Here are 11 crystals of space group P-3m1 that contain oxygen with their mean nearest-neighbour distance, density and band gap. The values come from PBEsol calculations run in the unnamed plane-wave code. The mean atomic mass isn't a calculated result. It follows directly from the formula.

```
crystal     mean nearest-neighbour distance (Å)  mean atomic mass (u)  density (g/cm³)  band gap (eV)
Ca2ZnO3                                   2.274                 32.26              4.4           3.13
K2HfPbO4                                  2.299                 65.99              5.9           0.00
Sr3Ta2NbO9                                2.163                 57.44              7.3           0.00
Ba2CaHf3O9                                2.230                 66.28              7.8           3.59
Ba2CaSn3O9                                2.205                 54.32              6.6           1.12
La2SeO2                                   2.531                 77.76              6.4           2.35
MgSc2HfO6                                 2.023                 38.87              5.4           3.11
SrCa3Nb2O9                                2.076                 35.84              4.0           3.04
Sr2TiGeO6                                 2.075                 39.17              5.0           2.43
MgZnO2                                    2.115                 30.42              5.3           1.92
P2O3                                      1.630                 21.99              2.1           0.00
```

Going up in mean nearest-neighbour distance, the mean atomic mass mostly goes up as well: a larger mean nearest-neighbour distance tends to come with a higher mean atomic mass. Ca2ZnO3 doesn't fit that tendency. Its mean nearest-neighbour distance is larger than that of Sr3Ta2NbO9 (2.274 Å against 2.163 Å), yet its mean atomic mass is lower (32.26 u against 57.44 u). Of all the crystals listed, La2SeO2 has the largest mean nearest-neighbour distance and P2O3 the smallest mean nearest-neighbour distance: 2.531 Å and 1.630 Å, respectively. Ca2ZnO3 and K2HfPbO4 are practically tied on mean nearest-neighbour distance (2.274 Å vs. 2.299 Å), while the mean atomic mass differs clearly (32.26 u vs. 65.99 u).

Keep in mind that calculations like these don't tell you whether all of these crystals can actually be made. Some of them exist only on paper.